This table covers 8 crystals that contain zirconium. Listed are density of states near the Fermi level and Fermi velocity, calculated at the PW91 level with FLEUR MaX-R8.1. Geometries come from an earlier relaxation with PBEsol. The mean atomic mass column is derived from the formula and was not calculated.

| crystal | DOS within 0.2 eV of the Fermi level (states/eV per atom) | mean Fermi velocity (×10⁵ m/s) | mean atomic mass (u) |
|---|---|---|---|
| ZrNbCN (P3m1) | 0.2 | 4.79 | 53 |
| Zr2GaBi (Amm2) | 0.4 | 3.62 | 115 |
| ZrHfCu (I4mm) | 0.5 | 4.09 | 111 |
| ZrN (rock salt) | 0.3 | 10.30 | 53 |
| ZrRuN2 (P4/mmm) | 0.7 | 3.26 | 55 |
| ZrPt (Cmcm) | 0.4 | 4.36 | 143 |
| Zr2CN (R-3m) | 0.3 | 8.17 | 52 |
| ZrHfGeN (R3m) | 0.4 | 5.98 | 89 |

In most pairs of crystals, the one with the higher Fermi velocity has the lower density of states near the Fermi level. Compare ZrN and ZrNbCN: ZrN has the higher Fermi velocity (10.30 ×10⁵ m/s, 4.79 ×10⁵ m/s), yet its density of states near the Fermi level of 0.3 states/eV per atom is higher than that of ZrNbCN, 0.2 states/eV per atom. Fermi velocity is highest for ZrN (10.30 ×10⁵ m/s) and lowest for ZrRuN2 (3.26 ×10⁵ m/s).